**Results for crystals that contain copper: maximum zone-centre phonon frequency without LO shift, minimum optical phonon frequency, formation energy and minimum direct gap**

For 15 crystals that contain copper, the maximum zone-centre phonon frequency without LO shift, minimum optical phonon frequency, formation energy and minimum direct gap were calculated with vdW-DF-cx using SIESTA. The results are tabulated below.

```
crystal     structure  max. phonon at Γ, no LO shift (cm⁻¹)  min. optical phonon at Γ (cm⁻¹)  formation energy (eV/atom)  minimum direct gap (eV)
GaCuO2           R-3m                                 692.8                              107                       -1.42                      1.5
Cu3AgO2          R-3m                                 624.5                               61                       -0.35                      0.7
GaCuS2           R-3m                                 422.0                               56                       -0.43                      1.4
Al3CuP2Se2      P-4m2                                 448.9                               55                       -0.58                      1.0
TiZnCu2S4       I-42m                                 415.7                               54                       -0.91                      0.9
Al3CuP2Te2      P-4m2                                 418.2                               47                       -0.39                      0.7
Ba2CuO2F         R-3m                                 621.0                               46                       -2.54                      2.4
ScGaCu2O4       P-3m1                                 737.1                               42                       -1.97                      1.5
TiZnCu2Se4      I-42m                                 315.9                               40                       -0.49                      0.6
Al2CuAgO4       P-6m2                                 811.1                               38                       -2.13                      1.9
ZrZnCu2Se4      I-42m                                 264.5                               36                       -0.54                      0.8
GaInCu2O4       P-3m1                                 718.0                               35                       -1.26                      0.9
Cu2CN2         I4/mmm                                1945.8                               31                        0.35                      1.4
CuAuIBr          Pmm2                                 150.3                              -30                       -0.10                      0.2
CuAgBr2         P-4m2                                 164.1                              -36                       -0.36                      0.9
```

The minimum direct gap ranged from 0.2 eV for CuAuIBr up to 2.4 eV for Ba2CuO2F. Crystals with a larger minimum direct gap mostly had a lower formation energy. Against this tendency, the formation energy of Cu2CN2 (0.35 eV/atom) was higher than that of TiZnCu2Se4 (-0.49 eV/atom), even though Cu2CN2 had the larger minimum direct gap (1.4 eV against 0.6 eV). The mean minimum direct gap was 1.5 eV among the 6 crystals that contain oxygen and 0.9 eV among the rest. The phonon table listed an imaginary mode as a negative frequency. Such a mode meant that the structure was not stable in this form.